Calculated mean nearest-neighbour distance, minimum optical phonon frequency, formation energy and maximum zone-centre phonon frequency without LO shift of crystals of space group P4mm

The table lists the mean nearest-neighbour distance, minimum optical phonon frequency, formation energy and maximum zone-centre phonon frequency without LO shift of 17 crystals of space group P4mm, calculated with PET-MAD-S 1.6 in UPET.

| crystal | mean nearest-neighbour distance (Å) | min. optical phonon at Γ (cm⁻¹) | formation energy (eV/atom) | max. phonon at Γ, no LO shift (cm⁻¹) |
|---|---|---|---|---|
| HfTaZnPt | 2.793 | 77.95 | -0.3499 | 185 |
| K2Ag2TeSe | 3.044 | 38.30 | -0.7823 | 139 |
| MgZrInRu | 2.824 | 104.67 | -0.3670 | 288 |
| Zn3Pb3Se4S2 | 2.530 | -159.53 | -0.5262 | 336 |
| Na2Ag2TeSe | 2.912 | 50.23 | -0.6997 | 167 |
| Li2Mg2CS | 2.190 | -144.64 | -0.4340 | 530 |
| NbWSi2Ge2 | 2.664 | 130.64 | -0.1965 | 347 |
| Ta2Si3Ge | 2.665 | 125.52 | -0.2906 | 325 |
| CsTi2PC | 2.410 | 62.90 | -0.5579 | 525 |
| ScAl2GaN4 | 2.001 | 151.61 | -1.2835 | 779 |
| CsTlBrF | 2.849 | 21.68 | -1.9399 | 222 |
| Zn4PtTe4Se | 2.626 | -53.10 | -0.1016 | 197 |
| PtRhMo2 | 2.693 | 56.93 | -0.1003 | 256 |
| La2BiClF2 | 2.750 | 51.96 | -2.9602 | 282 |
| Nb2CuAg | 2.744 | 122.45 | 0.1615 | 235 |
| La2SbClF2 | 2.735 | 57.73 | -3.0459 | 285 |
| BaPd2SbP | 2.698 | 78.04 | -0.8248 | 257 |

Among these crystals, the formation energy is highest for Nb2CuAg and lowest for La2SbClF2, at 0.1615 eV/atom and -3.0459 eV/atom respectively. The mean nearest-neighbour distance does not follow the formation energy in any clear way for these crystals. On average, the formation energy is -2.6487 eV/atom for the 3 crystals that contain fluorine and -0.4538 eV/atom for the rest.

When a phonon frequency in the table is negative, it is in fact imaginary, and the structure cannot be stable in the form shown. Some of the crystals considered here exist only on paper, and calculations like these do not show whether all of them can be made.